Mean nearest-neighbour distance, elastic constant C12 and elastic constant C11 calculated for crystals of two elements

The table lists the mean nearest-neighbour distance, elastic constant C12 and elastic constant C11 of 12 crystals of two elements, calculated with PBEsol in GPAW.

| crystal | mean nearest-neighbour distance (Å) | C12 (GPa) | C11 (GPa) |
|---|---|---|---|
| NiW (P4/mmm) | 2.63 | 138.92 | 521.13 |
| Al3Rh (Cu3Au type) | 2.72 | 112.07 | 213.55 |
| Al2Ni (antifluorite) | 2.44 | 82.47 | 198.10 |
| TiNi (CsCl type) | 2.57 | 168.34 | 197.54 |
| HgO (rock salt) | 2.42 | 132.73 | 142.19 |
| BeSe (zinc blende) | 2.23 | 54.13 | 130.35 |
| CeSn3 (Cu3Au type) | 3.28 | 53.35 | 109.52 |
| AgBr (CsCl type) | 3.03 | 37.48 | 94.31 |
| SrCl2 (fluorite) | 2.99 | 21.40 | 73.86 |
| LaAg (CsCl type) | 3.25 | 54.05 | 66.74 |
| MgIn3 (Cu3Au type) | 3.22 | 42.58 | 57.36 |
| CaTl3 (Cu3Au type) | 3.36 | 32.88 | 54.61 |

Of the crystals listed, CaTl3 has the largest mean nearest-neighbour distance (3.36 Å) and BeSe the smallest (2.23 Å). As a tendency, the elastic constant C11 is lower for the crystals with a larger mean nearest-neighbour distance. NiW and BeSe run against this tendency. The mean nearest-neighbour distance is 2.63 Å for NiW and 2.23 Å for BeSe, but the elastic constant C11 of NiW, 521.13 GPa, is higher than that of BeSe, 130.35 GPa.